Here you find 7 crystals that contain antimony, each with its bulk modulus and birefringence. These numbers come from PBEsol calculations run in VASP.

| crystal | structure | bulk modulus (GPa) | birefringence, extraordinary less ordinary index |
|---|---|---|---|
| KNaSb2O6 | R3 | 59 | -0.210 |
| TaNb3Ru4Sb4 | P-43m | 188 | 0.000 |
| B4Sb3P | P-43m | 118 | 0.000 |
| B12SbP | R3m | 184 | 0.018 |
| Zr4CoIr3Sb4 | P-43m | 160 | 0.000 |
| ScSbO4 | I-4 | 8 | 0.004 |
| LaNiSb | half-Heusler | 89 | 0.000 |

In this table, the bulk modulus and the birefringence show no clear relation.